Volume per atom and density for crystals of space group R-3m

Below you will find 9 crystals of space group R-3m. Their volume per atom and density were computed with PET-MAD-S 1.6 in UPET. We list the mean atomic mass for reference. It is obtained from the formula alone.

| crystal | mean atomic mass (u) | volume per atom (Å³) | density (g/cm³) |
|---|---|---|---|
| Al2O3 | 20 | 23.959 | 1.4 |
| Sc3BN4 | 25 | 9.871 | 4.2 |
| Ti2O3 | 29 | 23.762 | 2.0 |
| Ni3IrSi8 | 49 | 13.540 | 6.1 |
| Sr2PBr | 72 | 31.827 | 3.7 |
| CdSnSe2 | 97 | 25.098 | 6.4 |
| LiAu | 102 | 15.551 | 10.9 |
| Sb | 122 | 31.696 | 6.4 |
| ZnAu | 131 | 16.071 | 13.6 |

In this table there is no clear relation between mean atomic mass and volume per atom. The largest volume per atom in the table belongs to Sr2PBr (31.827 Å³). The smallest volume per atom belongs to Sc3BN4 (9.871 Å³).